The table lists estimated Vickers hardness, Poisson's ratio and transverse speed of sound for 7 crystals of space group Pm. All values were obtained from PET-OMat-S calculations in UPET.

```
crystal	estimated Vickers hardness (GPa)	Poisson's ratio	transverse speed of sound (km/s)
Si3GeSn2N8	9.3	0.302	3.62
AlGaIn2Sb4	3.3	0.272	2.08
In2AsP	4.3	0.271	2.39
AlGaB2N4	19.2	0.270	5.49
Al2GaIn3As6	4.6	0.268	2.51
Ga2In2SbAs3	4.2	0.263	2.29
Ga3In3SbP5	5.1	0.261	2.70
```

Poisson's ratios range from 0.261 for Ga3In3SbP5 to 0.302 for Si3GeSn2N8. The tabulated values show no consistent link between estimated Vickers hardness and Poisson's ratio. Among the 3 crystals that contain antimony, the mean Poisson's ratio is 0.265. For all others it is 0.278.